# Point defects in crystals that contain titanium: distance to the site's neighbours, density of states near the Fermi level and change in volume per atom

The table lists 12 point defects in crystals that contain titanium with their distance to the site's neighbours, density of states near the Fermi level and change in volume per atom. We calculate all values with r2SCAN+rVV10 in the unnamed plane-wave code.

```
crystal	crystal structure	defect	mean distance to neighbours (Å)	DOS within 0.4 eV of the Fermi level (states/eV per atom)	change in volume (%)
Ti2AlN	P6_3/mmc	F-doped, cell of 32 atoms	2.21	0.443	0.5
HfTi2N3	P2/m	O-doped, cell of 24 atoms	2.23	0.397	0.2
Ti2O	CdI2 type	S-doped, cell of 27 atoms	2.27	0.392	3.8
Ti7C3N4	R3m	8.33% S	2.36	0.312	2.7
Ti2MoSi2	P4/mbm	Cr-doped, cell of 30 atoms	2.50	0.467	-0.8
Ti5Ni4P4	I4/m	Co-doped, cell of 26 atoms	2.54	0.661	-0.2
TiAlCu2	Heusler	Ag-doped, cell of 32 atoms	2.67	0.406	1.5
Ti3WSi3Ge	Pm	16.7% Al	2.80	0.501	0.4
TiAg	P4/nmm	In-doped, cell of 32 atoms	2.93	0.549	0.8
Hf2Ti5NbSi8	Pmm2	Na-doped, cell of 32 atoms	2.95	0.526	0.6
Ti3Au	Pm-3n	Ta-doped, cell of 32 atoms	2.95	0.934	0.3
Ti2SbP	P6_3/mmc	25% Cd	2.98	0.552	0.4
```

- The density of states near the Fermi level ranges from 0.312 states/eV per atom for Ti7C3N4 with 8.33% S to 0.934 states/eV per atom for Ta-doped Ti3Au.
- The table shows a trend. The density of states near the Fermi level is usually higher in crystals whose distance to the site's neighbours is larger.
- An exception is Ti7C3N4 with 8.33% S against F-doped Ti2AlN. Its distance to the site's neighbours is larger (2.36 Å against 2.21 Å), yet its density of states near the Fermi level is lower (0.312 states/eV per atom against 0.443 states/eV per atom).